Calculated formation energy, density, mean nearest-neighbour distance and maximum zone-centre phonon frequency without LO shift of crystals of four elements

Listed here are the formation energy, density, mean nearest-neighbour distance and maximum zone-centre phonon frequency without LO shift of 12 crystals of four elements. Each value was computed with SevenNet-l3i5 in SevenNet.

```
crystal,structure,formation energy (eV/atom),density (g/cm³),mean nearest-neighbour distance (Å),"max. phonon at Γ, no LO shift (cm⁻¹)"
MgH2SeO5,C2/c,-1.308,3.032,1.49,3128.50
LaScNb2O8,C2,-2.991,5.363,1.98,772.93
TiTaNb2O8,Pm,-2.622,6.309,1.97,612.25
Hf4Al2CN,P-3m1,-0.924,10.007,2.43,530.55
LaLuGa2S6,P4/mmm,-0.856,5.190,2.52,377.87
TiTaW2Si4,Pmm2,-0.295,9.793,2.59,365.97
GaCuSeS,Cc,-0.533,4.877,2.34,309.85
Li4Zn2SnPb,R-3m,-0.242,5.759,2.79,293.23
Ta3Nb3AlPt,R3,-0.262,12.280,2.67,291.19
AlCuPbAs2,Pmmm,0.153,5.683,2.65,261.99
Zr4Ti4ZnAg3,I4mm,-0.102,6.836,2.87,205.25
Zn6TeSe2S3,P4/mmm,-0.372,5.633,2.56,187.76
```

Crystals with a higher maximum zone-centre phonon frequency without LO shift mostly have a lower formation energy. Li4Zn2SnPb and Zn6TeSe2S3 go against this. The maximum zone-centre phonon frequency without LO shift of Li4Zn2SnPb is higher, 293.23 cm⁻¹ against 187.76 cm⁻¹. Yet its formation energy is higher, -0.242 eV/atom against -0.372 eV/atom.